Point defects in crystals that contain oxygen: maximum gap near the Fermi level and maximum atomic spin moment

Below are the maximum gap near the Fermi level and maximum atomic spin moment of 10 point defects in crystals that contain oxygen. We calculated them with PBEsol, using CP2K 2026.2.

```
crystal    crystal structure                                                                       defect  max. gap near the Fermi level (eV)  max. spin moment of an atom (μB)
GeO2                  rutile                                                                     12.5% Fe                                0.52                             1.678
NaRhO2                  R-3m  Rh-on-Na antisite, −3% biaxial strain in the (0001) plane, cell of 28 atoms                                0.75                             1.459
Ga2O3                   C2/m                                                                      16.7% N                                0.77                             0.923
In2O3                   R-3c                                                   Zn-doped, cell of 30 atoms                                0.87                             0.161
AlCuO2              P6_3/mmc                                          Cu-on-Al antisite, cell of 32 atoms                                1.06                             0.818
AlGaIn2O6                 R3                                                   Cd-doped, cell of 40 atoms                                1.51                             0.126
La5LuO9                   Cm                                                                      5.56% N                                2.68                             0.747
TiSiO4                 F-43m                                                   Bi-doped, cell of 24 atoms                                2.75                             0.277
MgO                rock salt                                    close pair of N dopants, cell of 32 atoms                                3.00                             0.850
ZnN2O6                  Pa-3                                                   Al-doped, cell of 36 atoms                                3.03                             0.087
```

Of all the crystals here, GeO2 with 12.5% Fe has the largest maximum atomic spin moment: 1.678 μB. At the other end sits Al-doped ZnN2O6, with 0.087 μB. Here maximum atomic spin moment and maximum gap near the Fermi level mostly move in opposite directions. A larger maximum atomic spin moment usually comes with a smaller maximum gap near the Fermi level. MgO (close pair of N dopants) is an exception. Its maximum atomic spin moment is larger than that of Zn-doped In2O3 (0.850 μB against 0.161 μB). Yet its maximum gap near the Fermi level is larger: 3.00 eV against 0.87 eV. Another counter-example is Bi-doped TiSiO4 compared with Cd-doped AlGaIn2O6. The larger maximum atomic spin moment belongs to Bi-doped TiSiO4, with 0.277 μB against 0.126 μB. Even so, Bi-doped TiSiO4 has a maximum gap near the Fermi level of 2.75 eV, which is larger than the 1.51 eV of Cd-doped AlGaIn2O6.